## Summary of change in volume per atom, distance to the site's neighbours and maximum atomic spin moment in point defects in crystals that contain cadmium

For 9 point defects in crystals that contain cadmium, change in volume per atom, distance to the site's neighbours and maximum atomic spin moment were calculated with PBEsol in Quantum ESPRESSO and are tabulated below.

| crystal | crystal structure | defect | change in volume (%) | mean distance to neighbours (Å) | max. spin moment of an atom (μB) |
|---|---|---|---|---|---|
| Mg4CdO5 | I-4m2 | 20% N | 2.671 | 2.1041 | 0.8 |
| Zn2CdO3 | P6_3mc | P-doped, cell of 36 atoms | 2.363 | 2.3978 | 0.3 |
| CdSeO3 | Pnma | 4.17% N | 0.380 | 1.7540 | 0.4 |
| Zn3CdO4 | Amm2 | 8.33% Cu | 0.044 | 2.0003 | 0.6 |
| CsCdF3 | cubic perovskite | 16.7% O | -0.336 | 2.1873 | 0.8 |
| ZnCdO2 | P3m1 | Ag-doped, cell of 32 atoms | -0.450 | 2.1749 | 0.3 |
| Mg3ZnCd2Se6 | Cm | 5.56% P | -0.463 | 2.4964 | 0.3 |
| Al2CdS4 | I-4 | Au-doped, cell of 35 atoms | -0.550 | 2.4457 | 0.2 |
| Cd2SeS | P-4m2 | 6.25% Mn | -1.102 | 2.4405 | 4.0 |

With 2.671 %, Mg4CdO5 with 20% N tops the table in change in volume per atom. At the bottom is Cd2SeS with 6.25% Mn, with -1.102 %. Broadly, a crystal with a larger change in volume per atom has a smaller distance to the site's neighbours. One case against the tendency is Mg4CdO5 with 20% N versus CdSeO3 with 4.17% N: change in volume per atom 2.671 % against 0.380 %, but distance to the site's neighbours 2.1041 Å against 1.7540 Å, so the distance to the site's neighbours of Mg4CdO5 with 20% N is larger. Averaged over the 5 crystals that contain oxygen, the change in volume per atom is 1.002 %. For the rest it is -0.613 %.